# Table of distance to the site's neighbours, density of states near the Fermi level and change in volume per atom for point defects in crystals that contain niobium

In this exercise we look at 11 point defects in crystals that contain niobium. Their distance to the site's neighbours, density of states near the Fermi level and change in volume per atom were calculated with HSE06, using the unnamed code, and are listed in the table.

```
crystal     crystal structure                      defect  mean distance to neighbours (Å)  DOS within 0.4 eV of the Fermi level (states/eV per atom)  change in volume (%)
NbAu2                  P6/mmm  Ta-doped, cell of 27 atoms                            2.977                                                      0.252                   0.0
CaNbPd6                P4/mmm  La-doped, cell of 32 atoms                            2.935                                                      0.166                   0.9
Nb                        bcc  Al-doped, cell of 32 atoms                            2.853                                                      1.110                  -0.6
Nb3Mo13                 Pm-3m  Ti-doped, cell of 32 atoms                            2.752                                                      0.416                   0.1
NbIr                   P4/mmm  Mo-doped, cell of 32 atoms                            2.748                                                      0.586                  -0.2
Nb2Si3C5                 P3m1                    16.7% Sb                            2.404                                                      0.216                  13.1
Nb4N5                    I4/m                       20% P                            2.392                                                      0.348                  11.3
Nb2AlMo2C3           P6_3/mmc                     4.17% P                            2.339                                                      0.367                   1.2
NbC                 rock salt   N-doped, cell of 54 atoms                            2.279                                                      0.289                  -0.1
Nb4O5                P4_2/nmc                        5% N                            2.124                                                      0.203                  -0.2
NbO                     Pm-3m                     4.17% W                            2.067                                                      0.295                  -0.3
```

The distance to the site's neighbours ranges from 2.067 Å for NbO with 4.17% W to 2.977 Å for Ta-doped NbAu2. In this table, no clear link between the change in volume per atom and the distance to the site's neighbours can be seen.